Using the unnamed code with PBE, we calculated the mean nearest-neighbour distance, work function and surface energy of 12 films that contain lead. The table summarizes the values.

```
crystal            crystal structure    film  mean nearest-neighbour distance (Å)  work function (eV)  surface energy (J/m²)
NiPb3P4(100)                   I-42m   5.9 Å                                 2.40                 4.2                  0.213
PbBi(110)                     P4/mmm  10.0 Å                                 3.39                 3.7                  0.322
Sr4PdPb(100)                  Pmn2_1   5.3 Å                                 3.08                 2.3                  0.325
ZnPb(110)                  CsCl type  12.9 Å                                 3.10                 3.8                  0.360
MgPb(10-10)                     R-3m   9.3 Å                                 3.05                 3.7                  0.456
SiGe2Pb(11-20)                  P3m1   6.3 Å                                 2.51                 4.3                  0.486
Si3Ge4SnPbC(010)                  Cm   7.8 Å                                 2.27                 4.2                  0.533
ZnCu2PbS4(100)                   I-4  13.9 Å                                 2.31                 5.4                  0.627
Si9Pb(11-20)                     R3m   4.0 Å                                 2.36                 4.2                  0.844
SiGe2Pb3C6(10-10)               P31m  15.6 Å                                 2.01                 4.7                  0.940
YScPb(100)                    I4/mmm   9.0 Å                                 3.14                 3.5                  1.143
Sn3PbO8(010)                    Cmmm   3.5 Å                                 2.05                 6.3                  1.154
```

At the upper end of the work function values is Sn3PbO8(010), with 6.3 eV. At the lower end is Sr4PdPb(100), with 2.3 eV. The work function and the mean nearest-neighbour distance mostly move in opposite directions. A crystal with a larger work function usually has a smaller mean nearest-neighbour distance. Compare PbBi(110) and Sr4PdPb(100): the work function is larger for PbBi(110) (3.7 eV as opposed to 2.3 eV), yet the mean nearest-neighbour distance of PbBi(110) is larger, at 3.39 Å against 3.08 Å. In the comparison of SiGe2Pb(11-20) with Si3Ge4SnPbC(010), the tendency is broken as well. The work function is 4.3 eV for SiGe2Pb(11-20) and 4.2 eV for Si3Ge4SnPbC(010), so SiGe2Pb(11-20) has the larger work function. The mean nearest-neighbour distance of SiGe2Pb(11-20) is still larger, with 2.51 Å against 2.27 Å.